This entry holds the Fermi velocity, formation energy and density of states near the Fermi level of 13 crystals that contain palladium, as calculated with PBE in GPAW 26.7.0. The mean atomic mass needs no calculation, since it follows from the formula of each crystal.

| crystal | structure | mean Fermi velocity (×10⁵ m/s) | formation energy (eV/atom) | mean atomic mass (u) | DOS within 0.2 eV of the Fermi level (states/eV per atom) |
|---|---|---|---|---|---|
| AgPd2Sn | F-43m | 8.9 | -0.255 | 109.86 | 0.41 |
| CoPdGe | P3m1 | 2.8 | 0.006 | 79.33 | 0.88 |
| Mg2ZnPd | Heusler | 11.1 | -0.415 | 55.10 | 0.31 |
| MnFePdPt | Pmmm | 3.1 | -0.147 | 103.07 | 1.04 |
| ScPd3 | Cu3Au type | 3.7 | -0.844 | 91.05 | 0.64 |
| KInPd | half-Heusler | 4.9 | 0.010 | 86.78 | 0.54 |
| Co2NiPd | Pmmm | 2.7 | 0.055 | 70.74 | 1.20 |
| AuPdPtSn | F-43m | 9.0 | -0.218 | 154.30 | 0.42 |
| VNiPd | Imm2 | 3.3 | -0.233 | 72.02 | 0.92 |
| GaAuPdSb | P3m1 | 8.1 | -0.306 | 123.72 | 0.35 |
| ZnPd | CsCl type | 6.6 | -0.540 | 85.90 | 0.43 |
| Ga2AuPd | Heusler | 9.2 | -0.317 | 110.71 | 0.30 |
| Al2Pd | antifluorite | 10.5 | -0.604 | 53.46 | 0.39 |

On the whole, the Fermi velocity falls as the density of states near the Fermi level rises: where the density of states near the Fermi level is higher, the Fermi velocity is mostly lower. AuPdPtSn and GaAuPdSb go against this tendency. AuPdPtSn has the higher density of states near the Fermi level (0.42 states/eV per atom against 0.35 states/eV per atom), yet its Fermi velocity is higher (9.0 ×10⁵ m/s against 8.1 ×10⁵ m/s).

Of all entries, Co2NiPd shows the highest density of states near the Fermi level (1.20 states/eV per atom) and Ga2AuPd the lowest (0.30 states/eV per atom). The mean density of states near the Fermi level is 0.36 states/eV per atom for the 3 crystals that contain gold and 0.68 states/eV per atom for the rest.